Computed density and volume per atom for crystals of space group C2/m

For 6 crystals of space group C2/m, the density and volume per atom were calculated with vdW-DF-cx using SIESTA and are given below. The column with the mean atomic mass follows from the formula alone.

| crystal | density (g/cm³) | volume per atom (Å³) | mean atomic mass (u) |
|---|---|---|---|
| Ta2PdS6 | 6.49 | 18.8 | 73.4 |
| InTe | 6.45 | 31.2 | 121.2 |
| PbSnS2 | 6.35 | 25.5 | 97.5 |
| InSe | 6.14 | 26.2 | 96.9 |
| Hf2SnS6 | 5.60 | 22.0 | 74.2 |
| InS | 5.38 | 22.7 | 73.4 |

In general, the volume per atom is larger where the mean atomic mass is higher. PbSnS2 does not follow this tendency: its mean atomic mass is higher than that of InSe (97.5 u compared with 96.9 u), yet its volume per atom is smaller (25.5 Å³ compared with 26.2 Å³). Along InS 22.7 Å³, InSe 26.2 Å³, InTe 31.2 Å³, where a single element moves down its group, the volume per atom grows at each step.